### Single layers: electron affinity, ionisation energy and band gap

The table lists the electron affinity, ionisation energy and band gap of 12 single layers. All values were calculated with PBEsol+D3(BJ) in GPAW.

| crystal | electron affinity (eV) | ionisation energy (eV) | band gap (eV) |
|---|---|---|---|
| BN | 1.2 | 5.9 | 4.651 |
| CdBr2 | 3.7 | 7.1 | 3.346 |
| CdI2 | 3.8 | 6.2 | 2.383 |
| BiI3 | 3.8 | 6.4 | 2.527 |
| BiBr3 | 4.1 | 7.0 | 2.918 |
| BAs | 4.2 | 5.0 | 0.744 |
| BSb | 4.2 | 4.6 | 0.317 |
| BiCl3 | 4.2 | 7.6 | 3.358 |
| BP | 4.3 | 5.2 | 0.853 |
| In2NCl | 4.4 | 5.6 | 1.181 |
| BiSbTeSe2 | 4.6 | 5.5 | 0.908 |
| Sn3Te2S4 | 5.1 | 5.8 | 0.731 |

The ionisation energy and the band gap tend to rise together. A higher ionisation energy mostly goes with a larger band gap. Compare BiBr3 and BN. BiBr3 has a higher ionisation energy, 7.0 eV against 5.9 eV. Yet its band gap is smaller, 2.918 eV against 4.651 eV. The band gap is largest for BN (4.651 eV) and smallest for BSb (0.317 eV). BN and Sn3Te2S4 have nearly the same ionisation energy, 5.9 eV and 5.8 eV. Their band gap differs clearly: 4.651 eV against 0.731 eV.